# Crystals that contain nitrogen, calculated volume per atom and density

Calculated volume per atom and density for 12 crystals that contain nitrogen. Method PBE, program unnamed. Note on mean atomic mass: derived from the formula only.

```
crystal    structure  volume per atom (Å³)  density (g/cm³)  mean atomic mass (u)
ZnBe2N2       I4/mmm                   8.6              4.3                  22.3
Ti4N3O         Pm-3m                   9.6              5.4                  31.2
GeN          WC type                  14.3              5.0                  43.3
TaZnAl2N4       P3m1                  11.9              6.2                  44.5
HfB3N           C2/m                   9.8              7.6                  45.0
Zn2N          P4/mmm                  12.8              6.2                  48.3
Zr5TiN6        P-6m2                  11.7              6.9                  49.0
CaZr2N2        P-4m2                  20.2              4.1                  50.1
Ca2Sn2N         Pmm2                  23.4              4.7                  66.3
AuW2N3          P3m1                  12.0             14.0                 101.1
W3N2           P-3m1                  15.9             12.1                 115.9
Ta2SbN          R-3m                  15.9             13.0                 124.4
```

Crystals with a larger volume per atom mostly have a higher mean atomic mass as well. Counterexample: volume per atom of GeN is larger than that of Zr5TiN6 (14.3 Å³, 11.7 Å³), yet the mean atomic mass of GeN is lower (43.3 u, 49.0 u).